Computed effective hole mass and effective electron mass of crystals that contain sulfur

For 7 crystals that contain sulfur, we calculated the effective hole mass and effective electron mass with PBEsol, using VASP. The results are given below. The geometries entering these calculations had been relaxed with PBE. The mean atomic mass is not a calculated result but follows directly from the chemical formula.

| crystal | structure | hole mass (mₑ) | mean atomic mass (u) | electron mass (mₑ) |
|---|---|---|---|---|
| Zn6Te2SeS3 | P31m | 0.25 | 68.6 | 0.12 |
| CdS | P6_3mc | 0.27 | 72.2 | 0.11 |
| BaPbSO5 | Cm | 2.43 | 57.1 | 0.79 |
| GaInS3 | Cm | 1.20 | 56.1 | 0.21 |
| ZrPtS4 | Imma | 0.71 | 69.1 | 0.40 |
| Zn5TeS4 | I-4m2 | 0.46 | 58.3 | 0.13 |
| HgPbS2 | P3m1 | 0.70 | 118.0 | 0.17 |

Crystals with a larger effective electron mass tend to have a larger effective hole mass as well. Compared with CdS, Zn6Te2SeS3 has a larger effective electron mass (0.12 mₑ against 0.11 mₑ) but a smaller effective hole mass (0.25 mₑ against 0.27 mₑ), contrary to the trend. Of the crystals in the table, BaPbSO5 has the largest effective electron mass (0.79 mₑ) and CdS the smallest effective electron mass (0.11 mₑ).